## Data set: net spin moment per atom and density of states near the Fermi level of crystals that contain strontium

What follows is a table of net spin moment per atom and density of states near the Fermi level for 6 crystals that contain strontium, computed with VASP at the PBE+U level. The geometries come from an earlier relaxation with PBE and were kept as they were for the present calculations. The column with the mean atomic mass is taken from the formula of each crystal rather than from the calculations.

| crystal | mean atomic mass (u) | net moment per atom (μB) | DOS within 0.2 eV of the Fermi level (states/eV per atom) |
|---|---|---|---|
| SrCaCr2O4 (I4/mmm) | 36.96 | 1.0 | 0.054 |
| SrCaFe2O4 (I4/mmm) | 37.92 | 1.0 | 0.051 |
| SrCaCo2O4 (I4/mmm) | 38.70 | 0.7 | 0.292 |
| SrRuO3 (cubic perovskite) | 47.34 | 0.4 | 0.403 |
| Sr2NbVO6 (P4/mmm) | 41.51 | 0.2 | 0.107 |
| Sr3Ni2O5 (Immm) | 46.02 | 0.2 | 0.223 |

Looking at the density of states near the Fermi level and the mean atomic mass side by side, the two tend to increase together: a higher density of states near the Fermi level mostly comes with a higher mean atomic mass. An example that runs the other way is SrCaCr2O4, whose density of states near the Fermi level of 0.054 states/eV per atom is higher than the 0.051 states/eV per atom of SrCaFe2O4, while its mean atomic mass, 36.96 u, is lower than the 37.92 u found for SrCaFe2O4. Of all entries, SrRuO3 has the highest density of states near the Fermi level, at 0.403 states/eV per atom, while SrCaFe2O4 has the lowest density of states near the Fermi level, at 0.051 states/eV per atom.